What you see in the table are the minimum direct gaps of 21 crystals that contain lithium, calculated with HSE06 using VASP. These calculations use structures that were relaxed with a different method, PBE. The column with the mean atomic mass needs no calculation at all. You can read it off the formula.

```
crystal,minimum direct gap (eV),mean atomic mass (u)
RbLiTe2 (P6_3/mmc),0.762,86.90
Na2Li2TeSe3 (P3m1),0.898,53.05
Cs2LiSbBr6 (Amm2),0.932,87.39
Li2TaNbS6 (Pmc2_1),1.438,48.01
Li7Au2N3 (R-3m),1.562,40.38
SrLiN (P4_2/mmc),1.708,36.19
NaLiV2O4 (P-3m1),1.822,24.48
LiScBi2O7 (C2),1.927,52.90
CaLi3MnN3 (R-3),2.771,19.73
Li3PSe4 (I-42m),2.909,45.96
Li2ZrN2 (P-3m1),3.511,26.62
LiLaTi2O6 (I-42m),3.520,33.76
Li2NbVO6 (Amm2),3.770,25.37
Li2Co3SbO8 (R-3m),3.801,31.46
Li5CuSO2 (P4/mmm),3.822,18.03
LiNbO3 (cubic perovskite),3.857,29.57
K3LiCr2O8 (P-3m1),4.253,25.44
Li2O (Pn-3m),4.655,9.96
Li6ZnO4 (P4_2/nmc),5.296,15.55
Li4BrCl3 (R-3m),6.297,26.75
LiH2ClO (Cmcm),6.819,12.08
```

The minimum direct gap is largest for LiH2ClO (6.819 eV) and smallest for RbLiTe2 (0.762 eV). Roughly speaking, the crystals with the larger minimum direct gap are the ones with the lower mean atomic mass, though there are exceptions. Li2Co3SbO8 and NaLiV2O4 go against the trend. Li2Co3SbO8 has the larger minimum direct gap of the two (3.801 eV versus 1.822 eV), but its mean atomic mass of 31.46 u is higher than the 24.48 u we get for NaLiV2O4. The same thing happens with LiNbO3 and CaLi3MnN3. LiNbO3 has a larger minimum direct gap than CaLi3MnN3 (3.857 eV versus 2.771 eV), and still its mean atomic mass is higher, 29.57 u compared with 19.73 u. If we split the table, the 11 crystals that contain oxygen average 3.958 eV in minimum direct gap, and the others average 2.279 eV.